# Table of band gaps for crystals of space group P-4m2

The table below lists the band gaps of 11 crystals of space group P-4m2, calculated with HSE06 in VASP. The crystal structures had been relaxed beforehand with PBE+D3(BJ), a different method from the one used here. The column with the mean atomic mass is derived from the formula, not from the calculated results.

| crystal | band gap (eV) | mean atomic mass (u) |
|---|---|---|
| LiAlS2 | 3.54 | 24.5 |
| LiGaS2 | 2.47 | 35.2 |
| LiCuBr2 | 3.52 | 57.6 |
| CuAgCl2 | 2.35 | 60.6 |
| CuAgBr2 | 2.19 | 82.8 |
| ZnCdSe2 | 1.65 | 83.9 |
| CdIBr | 2.92 | 106.4 |
| InCuTe2 | 0.47 | 108.4 |
| CuSbTe2 | 0.00 | 110.1 |
| CuBiTe2 | 0.00 | 131.9 |
| HgIBr | 1.80 | 135.8 |

Although the mean atomic mass is nearly equal for CdIBr (106.4 u) and InCuTe2 (108.4 u), their band gap differs clearly: 2.92 eV against 0.47 eV. Mean atomic mass and band gap run roughly against each other: the crystals with a higher mean atomic mass mostly have a smaller band gap.

Exceptions exist, such as CdIBr compared with CuAgCl2. The mean atomic mass of CdIBr (106.4 u) is higher than that of CuAgCl2 (60.6 u), but its band gap (2.92 eV) is larger than 2.35 eV. Of the crystals listed, 3 contain tellurium. Their mean band gap is 0.16 eV, against 2.56 eV for the remainder.